Sulfur-doped crystals that contain oxygen: calculated density of states near the Fermi level, change in volume per atom, distance to the site's neighbours and substitution energy

Listed below are 13 sulfur-doped crystals that contain oxygen together with their density of states near the Fermi level, change in volume per atom, distance to the site's neighbours and substitution energy, as calculated with PBEsol using the unnamed code.

| crystal | crystal structure | defect | DOS within 0.4 eV of the Fermi level (states/eV per atom) | change in volume (%) | mean distance to neighbours (Å) | substitution energy (eV) |
|---|---|---|---|---|---|---|
| CsO2 | I4/mmm | S-doped, −2% biaxial strain in the (001) plane, cell of 24 atoms | 1.121 | 2.29 | 1.55 | -0.31 |
| Sc3InO | Pm-3m | S-doped, cell of 35 atoms | 0.691 | 3.47 | 2.37 | 3.06 |
| BaRuO3 | P6_3/mmc | S-doped, cell of 30 atoms | 0.659 | 4.17 | 2.25 | 2.93 |
| RuO2 | Pa-3 | S-doped, cell of 48 atoms | 0.545 | 1.86 | 2.13 | 2.40 |
| Ti2O | CdI2 type | S-doped, cell of 27 atoms | 0.483 | 3.72 | 2.25 | 3.77 |
| Ba2IrO4 | I4/mmm | S-doped, cell of 35 atoms | 0.468 | 3.02 | 2.31 | 2.05 |
| IrO2 | P4_2/mnm | S-doped, cell of 24 atoms | 0.458 | 3.71 | 2.11 | 2.12 |
| NbO | Pm-3m | S-doped, cell of 24 atoms | 0.418 | 4.05 | 2.29 | 4.13 |
| CaNi3O4 | Pm-3n | S-doped, cell of 32 atoms | 0.414 | 3.66 | 2.07 | 2.66 |
| Sr2Ti2Sb2OF2 | I4/mmm | S-doped, cell of 36 atoms | 0.352 | -1.65 | 2.61 | -1.47 |
| Sr2Cu3O5 | Cmmm | S-doped, cell of 40 atoms | 0.282 | 2.67 | 2.09 | 2.20 |
| LaCuO3 | R-3c | S-doped, cell of 40 atoms | 0.276 | 3.05 | 2.12 | 3.05 |
| CdO | rock salt | S-doped, cell of 32 atoms | 0.202 | 3.10 | 2.51 | 1.74 |

Of all entries, S-doped BaRuO3 shows the largest change in volume per atom and S-doped Sr2Ti2Sb2OF2 the smallest, with values of 4.17 % and -1.65 %. Crystals with a larger change in volume per atom tend to have a higher substitution energy as well.

The comparison of S-doped IrO2 with S-doped LaCuO3 departs from the trend: the change in volume per atom is 3.71 % for S-doped IrO2 and 3.05 % for S-doped LaCuO3, but the substitution energy is 2.12 eV and 3.05 eV, so S-doped IrO2 has the lower value. Likewise, S-doped CdO has a larger change in volume per atom than S-doped RuO2 (3.10 % versus 1.86 %), while its substitution energy is lower, at 1.74 eV against 2.40 eV. Each defect is neutral. Its energy is taken for atoms exchanged with the pure elements.